Minimum direct gap and volume per atom calculated for crystals of space group R-3m

For 11 crystals of space group R-3m, the minimum direct gap and volume per atom were calculated with LDA using SIESTA, and the results are collected in the table. The mean atomic mass was taken from the chemical formula and was not calculated.

```
crystal     mean atomic mass (u)  minimum direct gap (eV)  volume per atom (Å³)
MgPb3S4                       97                      0.5                 23.39
MgAl2Se4                      56                      1.1                 23.39
InTlS2                        96                      1.0                 23.04
SnS2                          61                      0.8                 22.37
ZrNCl                         47                      2.1                 16.57
KInO2                         46                      0.8                 16.52
YSc2In2N5                     48                      1.1                 12.14
Sc3InN4                       38                      1.6                 11.30
Zn2Ga3InO8                    42                      2.2                 10.71
Sc3GaN4                       33                      1.5                 10.51
LiCoO2                        24                      0.9                  7.59
```

Among the crystals in the table, 3 contain sulfur. Their mean volume per atom came to 22.93 Å³, while the remaining crystals averaged 13.59 Å³. Crystals with a higher mean atomic mass mostly had a larger volume per atom as well. Against this tendency, InTlS2 had a higher mean atomic mass than MgAl2Se4 (96 u against 56 u) but a volume per atom that was smaller (23.04 Å³ against 23.39 Å³).